**Calculated Young's modulus, effective hole mass and volume per atom of crystals of 5 elements**

We begin with a table of 7 crystals of 5 elements and their Young's modulus, effective hole mass and volume per atom. The values come from calculations with r2SCAN, carried out in GPAW.

```
crystal         structure  Young's modulus (GPa)  hole mass (mₑ)  volume per atom (Å³)
Be2SiGeAs2P2           P1                  159.6           0.271                 18.25
ZnBeGeSnP4            I-4                  133.6           0.230                 19.96
Al4Cu2AsPSe4         C222                   90.8           0.502                 21.71
In2CdSnAs2P2         Fmm2                   78.3           0.117                 26.88
Al2GaCd3As3Se3         Cm                   74.1           0.217                 25.42
Ga2AgAsSeS         C222_1                   69.2           0.219                 23.18
ZnCd3Te2SeS            Pm                   45.0           0.199                 29.20
```

There is a tendency in the table for the volume per atom to be smaller where the Young's modulus is higher. The tendency is not without exceptions. Compare In2CdSnAs2P2 with Ga2AgAsSeS: the Young's modulus of In2CdSnAs2P2, 78.3 GPa, is higher than the 69.2 GPa of Ga2AgAsSeS, and yet the volume per atom of In2CdSnAs2P2, 26.88 Å³, is larger than that of Ga2AgAsSeS, 23.18 Å³. The Young's modulus of Be2SiGeAs2P2, 159.6 GPa, is the highest in the table, while that of ZnCd3Te2SeS, 45.0 GPa, is the lowest. On average, the Young's modulus is 69.8 GPa for the 4 crystals that contain selenium and 123.8 GPa for the rest.